**Table of mean nearest-neighbour distance and electron affinity for films that contain zinc**

The table lists the mean nearest-neighbour distance and electron affinity of 17 films that contain zinc. I calculated all values with r2SCAN in the unnamed plane-wave code.

```
crystal,crystal structure,film,mean nearest-neighbour distance (Å),electron affinity (eV)
Zn4TeSe2S(100),I-42m,11.4 Å,2.3494,3.8
MnZn4Se5(11-20),R3m,4.1 Å,2.3819,3.6
Mg2Zn2HgSe5(100),I-4m2,6.2 Å,2.4793,3.8
ZnAl4As4Se(11-20),R3m,6.0 Å,2.4097,4.8
Zn3Hg2S5(11-20),R3m,7.8 Å,2.3364,4.2
Mg2ZnCdSe4(100),I-42m,5.9 Å,2.3975,5.0
ZnCdSe2(11-20),P3m1,8.2 Å,2.4604,3.9
Mg2Zn2CdTe5(010),Imm2,6.7 Å,2.6887,3.4
ZnMoN2(11-20),P6_3/mmc,7.2 Å,1.9208,3.9
ZrZnN2(11-20),P3m1,6.5 Å,1.9429,2.0
MgZn2Hg2Te5(100),I-4m2,4.5 Å,2.6525,3.5
Ba3ZnN2O(110),P4/mmm,8.6 Å,2.2665,1.6
MgZn3O4(010),Cm,6.5 Å,1.9004,3.7
Zn4HgTe2Se3(11-20),R3m,6.2 Å,2.4870,3.7
MgZn4S5(11-20),R3m,7.8 Å,2.2855,3.2
Mg2ZnCdO4(010),Amm2,12.0 Å,1.9592,4.2
Zn3Hg2SeS4(11-20),R3m,5.9 Å,2.3469,4.1
```

In this set, Mg2Zn2CdTe5(010) has the largest mean nearest-neighbour distance and MgZn3O4(010) the smallest mean nearest-neighbour distance, with values of 2.6887 Å and 1.9004 Å. I see no clear connection between the electron affinity and the mean nearest-neighbour distance of these crystals.